### Crystals of space group P3m1 that contain selenium: calculated maximum zone-centre phonon frequency without LO shift and elastic constant C13

The table below lists the maximum zone-centre phonon frequency without LO shift and elastic constant C13 of 15 crystals of space group P3m1 that contain selenium, calculated with PET-OMat-S in UPET 0.3.1.

| crystal | max. phonon at Γ, no LO shift (cm⁻¹) | C13 (GPa) |
|---|---|---|
| Cu6Te2SeS3 | 327 | 60.07 |
| CoCuSe2 | 253 | 42.03 |
| Zn2BeSeS2 | 569 | 37.76 |
| Mg2Cd4SeS5 | 362 | 36.88 |
| Mg2Zn4SeS5 | 391 | 36.73 |
| Zn5CdSeS5 | 329 | 36.56 |
| Mg3HgSeS3 | 355 | 35.51 |
| Mg2Hg4SeS5 | 348 | 34.75 |
| Pb3TeSeS | 173 | 33.85 |
| Zn5HgTeSe5 | 223 | 30.20 |
| CdPbTeSe | 152 | 29.13 |
| Zn8Te3SeS4 | 290 | 28.80 |
| ZnPbTeSe | 175 | 23.36 |
| Cd3Hg3Te5Se | 153 | 21.22 |
| CsNaNbSe2 | 238 | 12.47 |

Sorting the table by maximum zone-centre phonon frequency without LO shift shows the elastic constant C13 mostly increasing along with it. The trend has exceptions. Mg3HgSeS3 has a higher maximum zone-centre phonon frequency without LO shift than CoCuSe2 (355 cm⁻¹ against 253 cm⁻¹), yet its elastic constant C13, 35.51 GPa, is lower than that of CoCuSe2, 42.03 GPa. For the other crystals the mean elastic constant C13 is 26.40 GPa, whereas the 9 crystals that contain sulfur average 37.88 GPa. It should be kept in mind that such calculations cannot tell us whether every one of these crystals can actually be made. Some are known only on paper.